We calculated the band gap and effective electron mass of 9 crystals that contain tin with PBEsol+D3(BJ), using GPAW, and the results are collected in the following table. The crystal structures had previously been relaxed with r2SCAN. The mean atomic mass listed in the table follows from the composition and requires no calculation.

| crystal | band gap (eV) | mean atomic mass (u) | electron mass (mₑ) |
|---|---|---|---|
| Si2GeSnO8 (P3) | 3.00 | 31.29 | 0.7 |
| RbKSnI6 (Pc) | 0.80 | 111.63 | 0.6 |
| SrSnO3 (P6_3mc) | 2.40 | 50.87 | 0.4 |
| SiSn3O8 (P-4m2) | 1.95 | 42.68 | 0.3 |
| Mg4SiSnO8 (F-43m) | 3.18 | 26.57 | 0.3 |
| Mg2Zn2SiSnO8 (Imm2) | 1.92 | 32.44 | 0.3 |
| Zn4SiSnO8 (F-43m) | 1.37 | 38.31 | 0.2 |
| ZnIn2SnO6 (R3) | 1.22 | 50.97 | 0.2 |
| K2SnAs2 (Ibam) | 0.81 | 69.35 | 0.2 |

Among the crystals considered, Mg4SiSnO8 has the largest band gap (3.18 eV) and RbKSnI6 the smallest (0.80 eV). Crystals with a higher mean atomic mass tend to have a smaller band gap.

One departure from the trend involves SrSnO3 and Mg2Zn2SiSnO8: SrSnO3 has the higher mean atomic mass of the two (50.87 u versus 32.44 u) but the larger band gap (2.40 eV versus 1.92 eV). Separating the 5 crystals that contain silicon from the others gives mean values of the band gap of 2.28 eV and 1.31 eV, respectively. Although SrSnO3 and ZnIn2SnO6 have nearly the same mean atomic mass (50.87 u and 50.97 u), their band gap differs markedly (2.40 eV and 1.22 eV).